# Computed density and mean nearest-neighbour distance for crystals that contain niobium

In a series of VASP calculations with PBE, the density and mean nearest-neighbour distance were determined for 11 crystals that contain niobium, and the table summarizes the outcome. The column giving the mean atomic mass is determined by the formula of each crystal rather than by the calculations.

\begin{tabular}{lrrr}
\hline
crystal & density (g/cm³) & mean nearest-neighbour distance (Å) & mean atomic mass (u) \\
\hline
Ta2Nb2WC5 (Imm2) & 11.86 & 2.218 & 79.2 \\
TaNbC2 (R-3m) & 10.99 & 2.236 & 74.5 \\
Nb3CoAgMo3 (R3) & 9.39 & 2.548 & 91.7 \\
Nb3Mn8Al (P3m1) & 8.01 & 2.471 & 62.1 \\
HfNb3Si4 (Pm) & 7.43 & 2.529 & 71.2 \\
Zr4Ti2NbN7 (R-3m) & 6.89 & 2.227 & 46.5 \\
TaNbH2O6 (R-3) & 6.77 & 1.578 & 37.2 \\
Ba2NbSbO6 (P4/mmm) & 6.28 & 2.249 & 58.5 \\
Ba4Nb2AlFeO12 (Amm2) & 6.22 & 2.125 & 50.5 \\
CsNbO3 (Amm2) & 4.70 & 2.092 & 54.8 \\
Ti2NbAl8 (Cm) & 3.79 & 2.732 & 36.8 \\
\hline
\end{tabular}

Within the table, Ta2Nb2WC5 has the highest density, at 11.86 g/cm³, while Ti2NbAl8 has the lowest, at 3.79 g/cm³. Crystals with a higher density tend to have a higher mean atomic mass as well, although the trend is not strict. One pair that departs from this trend is TaNbH2O6 and CsNbO3. Although the density of TaNbH2O6 is higher (6.77 g/cm³ compared with 4.70 g/cm³), its mean atomic mass of 37.2 u is lower than the 54.8 u found for CsNbO3. Even with its heavier atoms, CsNbO3 ends up less dense than TaNbH2O6. The volume per atom of CsNbO3 is 19.3 Å³, compared with 9.1 Å³ for TaNbH2O6, and as density equals mean atomic mass divided by volume per atom, this explains the difference. Averaged over the 3 crystals that contain tantalum, the density comes to 9.87 g/cm³, compared with 6.59 g/cm³ for the others.